**Table of densities of states near the Fermi level for crystals that contain hafnium**

For 20 crystals that contain hafnium, we worked out the densities of states near the Fermi level. The method was SCAN, and the program was VASP 6.6.1. The table shows the values. The structures used here come from an earlier relaxation with PBEsol. The mean atomic mass is fixed by the formula. The calculations do not change it.

```
crystal,structure,DOS within 0.2 eV of the Fermi level (states/eV per atom),mean atomic mass (u)
Hf3NbAlSi3,Pm,0.230,92.5
ZrHfTiN3,P3m1,0.331,59.9
HfTiTaSi6,P2,0.264,64.0
HfSiGe2,P-4m2,0.328,88.0
HfTiC2,Pmmn,0.130,62.6
ZrHfCN,P2/m,0.237,73.9
Ba3Hf3Al2,P-4m2,1.118,125.2
Hf2TaNbSi4,Pmmm,0.443,92.9
CaHfAs2,R-3m,0.123,92.1
Hf3CN,R3m,0.549,112.3
Hf4MoN5,R-3m,0.381,88.0
HfTaNbSi6,P2,0.208,69.0
ZrHfC2,P-6m2,0.135,73.4
Hf3MoN4,Cmmm,0.234,85.9
Zr2Hf2C3N,R3m,0.149,73.7
HfTaMoSi6,P2,0.272,69.3
HfNbCl6,Fm-3m,0.692,60.5
Hf2Nb2VC5,R3m,0.320,65.4
HfTi2WSi4,Pm,0.499,71.3
Hf4C3N,R-3m,0.142,95.5
```

The highest density of states near the Fermi level belongs to Ba3Hf3Al2, with 1.118 states/eV per atom. The lowest density of states near the Fermi level belongs to CaHfAs2, with 0.123 states/eV per atom. The density of states near the Fermi level does not tell us much about the mean atomic mass in this table. There is no clear pattern. The density of states near the Fermi level of ZrHfTiN3 (0.331 states/eV per atom) is close to that of HfSiGe2 (0.328 states/eV per atom). The mean atomic mass is not close, though. It is 59.9 u for ZrHfTiN3 and 88.0 u for HfSiGe2.